Crystals that contain aluminium and their calculated effective electron mass, effective hole mass, volume per atom and band gap

The table below gives the effective electron mass, effective hole mass, volume per atom and band gap of 6 crystals that contain aluminium, as calculated with r2SCAN in VASP.

```
crystal      structure  electron mass (mₑ)  hole mass (mₑ)  volume per atom (Å³)  band gap (eV)
Al3B4N7            R3m               0.421             0.9                 7.853            3.7
AlIn4As5         I-4m2               0.036             0.1                27.253            0.5
Al2GaInN4         P3m1               0.230             0.7                11.899            1.5
Al5GaN6           Amm2               0.318             0.5                 9.926            3.4
GaAl3As4         P-43m               0.156             0.2                22.841            1.5
Al2GaIn3As6         Pm               0.062             0.1                25.543            0.7
```

The largest band gap in the table belongs to Al3B4N7 (3.7 eV). The smallest is that of AlIn4As5 (0.5 eV). Taken as a whole, the table shows a larger effective electron mass for crystals whose band gap is larger. The 3 crystals that contain indium have a mean band gap of 0.9 eV, while the remaining crystals have a mean of 2.9 eV.